This table collects calculated electron affinity, ionisation energy and band gap for 9 films with (11-20) faces, obtained with PBEsol as implemented in VASP. Geometries come from an earlier relaxation with PBE.

| crystal | crystal structure | film | electron affinity (eV) | ionisation energy (eV) | band gap (eV) |
|---|---|---|---|---|---|
| Si3Ge(11-20) | P3m1 | 3.9 Å, H-capped | 2.76 | 5.560 | 2.8 |
| MgCdTe2(11-20) | P3m1 | 4.6 Å | 3.32 | 5.846 | 2.5 |
| CuAgCl2(11-20) | P3m1 | 5.9 Å | 4.12 | 5.636 | 1.5 |
| AlIn4P5(11-20) | R3m | 8.3 Å | 3.99 | 5.365 | 1.4 |
| SiGe(11-20) | R-3m | 7.9 Å, H-capped | 3.55 | 4.596 | 1.0 |
| CuAgBr2(11-20) | R3m | 8.4 Å | 4.32 | 5.273 | 1.0 |
| Ga2AsP(11-20) | P3m1 | 5.9 Å | 4.57 | 5.476 | 0.9 |
| CaTiTeO2(11-20) | P3m1 | 7.3 Å | 3.38 | 4.188 | 0.8 |
| Al2PN(11-20) | R3m | 8.7 Å | 4.34 | 5.042 | 0.7 |

Where the ionisation energy is higher, the band gap is in most cases larger too. One case against the tendency: Ga2AsP(11-20), with a higher ionisation energy than SiGe(11-20) (5.476 eV against 4.596 eV), has a band gap of 0.9 eV, which is smaller than the 1.0 eV of SiGe(11-20). For band gap, the extremes are Si3Ge(11-20) with 2.8 eV and Al2PN(11-20) with 0.7 eV.